For 14 crystals of space group R3m that contain nitrogen, we collect here the basal-plane product of resistivity and mean free path, Fermi velocity and lattice parameter c as obtained from PBEsol calculations carried out in Quantum ESPRESSO 7.5.

| crystal | basal-plane product of resistivity and mean free path (×10⁻¹⁶ Ω m²) | mean Fermi velocity (×10⁵ m/s) | c (Å) |
|---|---|---|---|
| Ti2InN | 15.2 | 2.58 | 20.970 |
| Ti2GaN | 13.4 | 3.40 | 19.957 |
| ZrTiN2 | 13.1 | 4.37 | 16.421 |
| HfTiN2 | 13.0 | 4.77 | 16.301 |
| Ti2AlN | 12.8 | 3.48 | 20.425 |
| ZrHfN2 | 12.4 | 6.37 | 16.970 |
| HfSiCN | 11.2 | 6.59 | 15.392 |
| ZrHfCN | 10.4 | 8.51 | 15.897 |
| Ti2SiN | 9.7 | 5.34 | 19.297 |
| HfTiCN | 9.7 | 6.73 | 15.245 |
| TiNbN2 | 9.3 | 4.17 | 16.291 |
| NbVCN | 7.8 | 4.67 | 14.747 |
| TiTaCN | 7.0 | 6.84 | 15.054 |
| TaNbCN | 6.8 | 7.87 | 15.364 |

On the whole, the lattice parameter c is smaller where the Fermi velocity is higher, although the trend is not strict. Among the departures from this tendency is ZrHfCN. Its Fermi velocity of 8.51 ×10⁵ m/s exceeds the 4.67 ×10⁵ m/s of NbVCN, whereas its lattice parameter c (15.897 Å) is larger than the 14.747 Å found for NbVCN. The highest Fermi velocity in the table belongs to ZrHfCN (8.51 ×10⁵ m/s), and the lowest to Ti2InN (2.58 ×10⁵ m/s). Averaged over the 6 crystals that contain carbon, the Fermi velocity is 6.87 ×10⁵ m/s, while the remaining crystals average 4.31 ×10⁵ m/s.